### Debye temperature and maximum zone-centre phonon frequency without LO shift of crystals that contain aluminium

This entry records Debye temperature and maximum zone-centre phonon frequency without LO shift for 13 crystals that contain aluminium. None of the values are measured: each comes from a PBEsol calculation in the unnamed plane-wave code.

```
crystal,structure,elastic Debye temperature (K),"max. phonon at Γ, no LO shift (cm⁻¹)"
AlAg7,Fm-3m,267.7,198
AlNi4Ge3,Im-3m,289.7,290
AlGa2In3Sb6,C222,220.7,296
TaAlCoPt,P4mm,389.9,354
Al4CuRh,I422,368.5,354
TaAl5Rh4,P4/mmm,477.3,406
Al5Co4Pt,P4/mmm,542.1,412
Al4SbAsP2,R3m,398.4,443
Y2ScAlO6,R3,572.8,641
ZrNb3Al2C2,P3m1,574.1,642
ScAlN2,P3m1,629.5,659
YAlO3,R32,597.0,695
ScAlBi2O6,P4/mmm,501.1,787
```

Maximum zone-centre phonon frequency without LO shift runs from 198 cm⁻¹ for AlAg7 up to 787 cm⁻¹ for ScAlBi2O6. Maximum zone-centre phonon frequency without LO shift and Debye temperature broadly go together here: a higher maximum zone-centre phonon frequency without LO shift usually comes with a higher Debye temperature. It does not hold for ScAlBi2O6 against ZrNb3Al2C2: maximum zone-centre phonon frequency without LO shift 787 cm⁻¹ against 642 cm⁻¹, but Debye temperature 501.1 K against 574.1 K, so the Debye temperature of ScAlBi2O6 is lower. The 3 crystals that contain oxygen have a mean maximum zone-centre phonon frequency without LO shift of 708 cm⁻¹, against 405 cm⁻¹ for the others.